Densities of crystals of space group Pm

Table 1 gives calculated values of densities for 11 crystals of space group Pm. The calculations used PBE and were run in VASP 6.6.1. Unlike the other columns, the mean atomic mass comes from the formula alone.

| crystal | mean atomic mass (u) | density (g/cm³) |
|---|---|---|
| TiTaNb3Ru5 | 101.29 | 10.7 |
| In2AgAu5O4 | 115.53 | 9.6 |
| VPtSiGe | 86.68 | 9.4 |
| InCu3Ag2Sn2 | 94.83 | 8.4 |
| Al2In2CdHgO8 | 51.76 | 6.7 |
| Si3Sn2Pb3 | 117.91 | 6.0 |
| HfMoO5 | 50.63 | 6.0 |
| Ti2NbMoO8 | 34.38 | 5.1 |
| VSiC2 | 25.76 | 3.9 |
| KCuTe2H2 | 59.98 | 3.6 |
| Al2GaBP4 | 32.30 | 2.9 |

At 10.7 g/cm³, the density of TiTaNb3Ru5 is the highest in the set. At 2.9 g/cm³, that of Al2GaBP4 is the lowest. Where the density is higher, the mean atomic mass is usually higher as well. One exception concerns VPtSiGe and Si3Sn2Pb3. Of the two, VPtSiGe has the higher density, at 9.4 g/cm³ compared with 6.0 g/cm³. Its mean atomic mass of 86.68 u is nevertheless lower than the 117.91 u found for Si3Sn2Pb3. A heavier mean atomic mass raises density, and a larger volume per atom lowers it. For Si3Sn2Pb3 the second effect dominates, with 32.38 Å³ against 15.39 Å³ for VPtSiGe. It is therefore less dense than VPtSiGe. The comparison of HfMoO5 with KCuTe2H2 gives a further counterexample. Although HfMoO5 has a higher density than KCuTe2H2 (6.0 g/cm³ against 3.6 g/cm³), its mean atomic mass is lower (50.63 u against 59.98 u). The lower density of KCuTe2H2 follows from the room its atoms occupy. Its volume per atom is 27.99 Å³, against 13.93 Å³ for HfMoO5. The heavier atoms of KCuTe2H2 do not offset this. Averaged over the 3 crystals that contain indium, the density is 8.2 g/cm³. For the rest of the table the mean is 6.0 g/cm³.